## Worked example: net spin moments per atom of crystals that contain aluminium

For this exercise, 11 crystals that contain aluminium were calculated with PBE in Quantum ESPRESSO 7.5, and the table gives their net spin moments per atom. A relaxation with PBEsol preceded these calculations and provided the crystal structures. The mean atomic mass is not a result of the calculations. It follows directly from the chemical formula.

| crystal | structure | mean atomic mass (u) | net moment per atom (μB) |
|---|---|---|---|
| LiAlCo2O4 | C2/m | 27.0 | 0.75 |
| Sc2AlFeO6 | R-3 | 26.9 | 0.50 |
| TiAlO3 | R3c | 24.6 | 0.20 |
| ScAl2FeO6 | P-3m1 | 25.1 | 0.50 |
| Sr2MnAlO5F | Pmmm | 35.6 | 0.30 |
| AlFe2 | cubic Laves | 46.2 | 1.07 |
| Al3CoRh4 | P3m1 | 68.9 | 0.13 |
| Ti4Ta2CrAlC4 | P-6m2 | 56.7 | 0.21 |
| AlFeBi2O6 | R-3 | 59.7 | 0.50 |
| AlFe2Co3 | P-3m1 | 52.6 | 1.61 |
| Mn3AlNi4 | Im-3m | 53.3 | 1.61 |

Splitting the table helps: the 6 crystals that contain oxygen average 0.46 μB in net spin moment per atom, while the others average 0.93 μB. Comparing the mean atomic mass and the net spin moment per atom column, we find no clear trend between them.